The minimum optical phonon frequency, mean nearest-neighbour distance and maximum zone-centre phonon frequency without LO shift below are computed values. We got them with SevenNet-l3i5 in SevenNet, for 17 crystals of four elements. The mean atomic mass isn't a calculated result. It follows straight from the formula.

```
crystal        structure  min. optical phonon at Γ (cm⁻¹)  mean nearest-neighbour distance (Å)  mean atomic mass (u)  max. phonon at Γ, no LO shift (cm⁻¹)
ZrMoH2O6             R-3                            -1532                                1.568                    29                                1322.4
LiNiClO6            P312                             -311                                1.801                    22                                 607.6
Li2TaNbO6          Fm-3m                             -231                                2.147                    38                                 948.5
ZrHfPb2O6          Fm-3m                             -166                                2.255                    78                                 807.9
Tl2Cd2CuO6        I4/mmm                             -133                                2.087                    72                                 806.5
Co3Pd2Si3Ge2        Cmmm                             -113                                2.371                    62                                 464.2
VAlCu4O6            F222                              -94                                1.996                    36                                 570.9
Ga3WMo2O12          C2/m                              -84                                1.950                    43                                 844.9
La2CoCuO6            R-3                              -32                                2.073                    50                                 480.1
K2OsBrCl5           I4mm                              -30                                2.638                    58                                 314.6
Ba2HfPbO6           I4/m                               14                                2.253                    76                                 712.5
Cs4PtIrF12         P-3m1                               25                                2.249                    64                                 539.6
ZnCdCu2O4             Pm                               46                                2.005                    46                                 524.0
HfSn3Se2S6            C2                               46                                2.593                    74                                 299.0
Hf2CoNi3Si4         C222                               49                                2.376                    70                                 495.9
ZnGeSbP       I2_12_12_1                               62                                2.465                    73                                 300.6
Ta3Co3SiGe2          P-6                               73                                2.441                    99                                 381.0
```

Which crystal has the highest minimum optical phonon frequency? That's Ta3Co3SiGe2, at 73 cm⁻¹. The lowest belongs to ZrMoH2O6, at -1532 cm⁻¹. The maximum zone-centre phonon frequency without LO shift and the minimum optical phonon frequency mostly pull in opposite directions. The crystals with the higher maximum zone-centre phonon frequency without LO shift tend to have the lower minimum optical phonon frequency. Here's an exception. The maximum zone-centre phonon frequency without LO shift of Ba2HfPbO6, 712.5 cm⁻¹, is higher than the 464.2 cm⁻¹ of Co3Pd2Si3Ge2. Even so, the minimum optical phonon frequency of Ba2HfPbO6 is higher: 14 cm⁻¹, where Co3Pd2Si3Ge2 has -113 cm⁻¹.

A quick word on the phonon table. We write imaginary frequencies as negative numbers. If you see one, the structure is not stable as it stands.